### Density of states near the Fermi level, degree of spin polarisation near the Fermi level and net spin moment per atom of crystals of space group Cmmm

Values for density of states near the Fermi level, degree of spin polarisation near the Fermi level and net spin moment per atom of 10 crystals of space group Cmmm come from r2SCAN calculations run in VASP 6.6.1. The structures were relaxed with PBEsol beforehand. The mean atomic mass is not a computed result, it follows from the formula.

| crystal | DOS within 0.2 eV of the Fermi level (states/eV per atom) | degree of spin polarisation (%) | mean atomic mass (u) | net moment per atom (μB) |
|---|---|---|---|---|
| CeLuMgGe2 | 0.814 | 63.41 | 96.9 | 0.159 |
| NbVO4 | 0.406 | 82.61 | 34.6 | 0.322 |
| FeIr2Sn3 | 0.548 | 5.73 | 132.7 | 0.393 |
| MnAu5 | 0.331 | 19.15 | 173.3 | 0.747 |
| CoCu | 0.637 | 57.33 | 61.2 | 0.880 |
| CoNi3 | 0.980 | 73.50 | 58.8 | 1.006 |
| MnCo2Pd5 | 0.767 | 58.63 | 88.1 | 1.177 |
| Co2NiPd | 0.717 | 64.18 | 70.7 | 1.226 |
| Co2NiPt | 0.753 | 61.73 | 92.9 | 1.227 |
| Fe7Pt | 0.629 | 55.69 | 73.2 | 2.372 |

The highest degree of spin polarisation near the Fermi level belongs to NbVO4 (82.61 %) and the lowest to FeIr2Sn3 (5.73 %). Crystals with a higher degree of spin polarisation near the Fermi level mostly have a lower mean atomic mass. An exception: CeLuMgGe2 has a higher degree of spin polarisation near the Fermi level than CoCu (63.41 %, 57.33 %), and still its mean atomic mass is higher (96.9 u, 61.2 u).